Table of elastic constant C33, formation energy and bulk modulus for crystals of three elements

Here we collect 14 crystals of three elements and list their elastic constant C33, formation energy and bulk modulus. All values were calculated with PET-OMAD-S, using UPET.

```json
[
  {"crystal": "LiInS2", "structure": "I-42d", "C33 (GPa)": 55.45, "formation energy (eV/atom)": -0.949, "bulk modulus (GPa)": 38.1},
  {"crystal": "In2AgSn2", "structure": "I4/mmm", "C33 (GPa)": 57.00, "formation energy (eV/atom)": 0.003, "bulk modulus (GPa)": 50.9},
  {"crystal": "Mg3ZnSe4", "structure": "P3m1", "C33 (GPa)": 81.28, "formation energy (eV/atom)": -1.068, "bulk modulus (GPa)": 49.1},
  {"crystal": "In7Sb5As2", "structure": "R3m", "C33 (GPa)": 81.31, "formation energy (eV/atom)": -0.093, "bulk modulus (GPa)": 43.4},
  {"crystal": "Zn4HgTe5", "structure": "R3m", "C33 (GPa)": 85.29, "formation energy (eV/atom)": -0.337, "bulk modulus (GPa)": 46.3},
  {"crystal": "Sn2SeS3", "structure": "R-3m", "C33 (GPa)": 85.54, "formation energy (eV/atom)": -0.411, "bulk modulus (GPa)": 39.4},
  {"crystal": "Ba3GeSe4", "structure": "P4/mmm", "C33 (GPa)": 95.90, "formation energy (eV/atom)": -1.470, "bulk modulus (GPa)": 41.6},
  {"crystal": "Ti3SiS8", "structure": "R-3m", "C33 (GPa)": 116.87, "formation energy (eV/atom)": -1.131, "bulk modulus (GPa)": 52.0},
  {"crystal": "Pb3SeS2", "structure": "I4/mmm", "C33 (GPa)": 131.35, "formation energy (eV/atom)": -0.536, "bulk modulus (GPa)": 51.3},
  {"crystal": "VMoC", "structure": "I-4m2", "C33 (GPa)": 159.20, "formation energy (eV/atom)": -0.257, "bulk modulus (GPa)": 194.8},
  {"crystal": "InAgAu2", "structure": "P3m1", "C33 (GPa)": 162.60, "formation energy (eV/atom)": 0.010, "bulk modulus (GPa)": 109.2},
  {"crystal": "TiNbB4", "structure": "P6/mmm", "C33 (GPa)": 394.48, "formation energy (eV/atom)": -0.973, "bulk modulus (GPa)": 245.3},
  {"crystal": "ScTaC2", "structure": "R-3m", "C33 (GPa)": 419.65, "formation energy (eV/atom)": -0.764, "bulk modulus (GPa)": 225.3},
  {"crystal": "ZrTa4C5", "structure": "R-3m", "C33 (GPa)": 441.77, "formation energy (eV/atom)": -0.772, "bulk modulus (GPa)": 287.6}
]
```

The highest bulk modulus in the table belongs to ZrTa4C5, at 287.6 GPa, and the lowest to LiInS2, at 38.1 GPa. A higher bulk modulus usually goes with a higher elastic constant C33 in this table. This is a tendency, and it has exceptions.

In2AgSn2 and Sn2SeS3 run against this: In2AgSn2 has the higher bulk modulus (50.9 GPa against 39.4 GPa), yet its elastic constant C33 is lower (57.00 GPa against 85.54 GPa). Averaged over the 3 crystals that contain carbon, the bulk modulus is 235.9 GPa, compared with 69.7 GPa for the remaining ones.